The table lists Young's modulus and lattice parameter a for 12 crystals of space group Pm-3m that contain sulfur. All values were calculated with PBE in VASP 6.6.1.

```
crystal  Young's modulus (GPa)  a (Å)
Zn4Se3S                     90  5.308
Cd4SeS3                     84  5.565
Ge4TeS3                    106  5.618
Cd4Se3S                     76  5.686
SrCa3S                      38  5.723
Li8SeS3                     74  5.778
BaCd3S4                     59  5.828
Sn4Se3S                     73  6.013
Na8SeS3                     43  6.640
K8SeS3                      24  7.538
Rb8SeS3                     19  7.907
Rb8Se3S                     18  8.049
```

Crystals with a larger lattice parameter a mostly have a lower Young's modulus. An exception is Sn4Se3S. It has a larger lattice parameter a than SrCa3S (6.013 Å and 5.723 Å), yet a higher Young's modulus (73 GPa and 38 GPa).